The table below lists the mean nearest-neighbour distance and surface energy of 20 films with (11-20) faces that contain carbon, all calculated with r2SCAN in VASP 6.6.1.

```
crystal	crystal structure	film	mean nearest-neighbour distance (Å)	surface energy (J/m²)
HfNbC2(11-20)	P-6m2	9.6 Å	2.177	3.52
Hf2CN(11-20)	R-3m	6.4 Å	2.135	3.43
TaNbC(11-20)	P3m1	4.7 Å	2.099	3.37
TaMoC2(11-20)	P-6m2	4.4 Å	2.087	3.17
Zr2CN(11-20)	R-3m	8.2 Å	2.213	3.13
TaNbCN(11-20)	P3m1	8.9 Å	2.136	2.84
TaMoCN(11-20)	P-6m2	7.3 Å	2.061	2.69
NbSi3C4(11-20)	R3m	4.7 Å	1.847	2.43
V2AsC(11-20)	P6_3/mmc	7.7 Å	2.121	2.33
V2SiC(11-20)	R-3m	4.3 Å	2.062	2.29
TaSiC2(11-20)	R3m	8.0 Å	1.902	1.97
Ta2CN(11-20)	P3m1	4.8 Å	2.019	1.56
Y2C(11-20)	R-3m	7.1 Å	2.289	1.35
Si4C(11-20)	R3m	5.2 Å	2.077	1.12
LiMoC2(11-20)	R-3m	6.1 Å	1.974	0.97
Si3Ge2C(11-20)	P3m1	5.5 Å	2.141	0.91
Si3C(11-20)	P3m1	6.7 Å	1.966	0.76
Si3Ge4C(11-20)	P3m1	9.4 Å	2.201	0.69
GePb2C(11-20)	R3m	4.0 Å	2.338	0.46
Rb2PdC2(11-20)	P-3m1	8.0 Å	2.091	0.38
```

At one end of the range is GePb2C(11-20), whose mean nearest-neighbour distance is largest in the table at 2.338 Å, and at the other end is NbSi3C4(11-20), whose mean nearest-neighbour distance is smallest, at 1.847 Å. The mean nearest-neighbour distance and the surface energy seem to vary independently in this set of crystals, with no clear pattern linking them. In mean nearest-neighbour distance, Zr2CN(11-20) and Si3Ge4C(11-20) hardly differ (2.213 Å and 2.201 Å). In surface energy, on the other hand, they are clearly different (3.13 J/m² and 0.69 J/m²).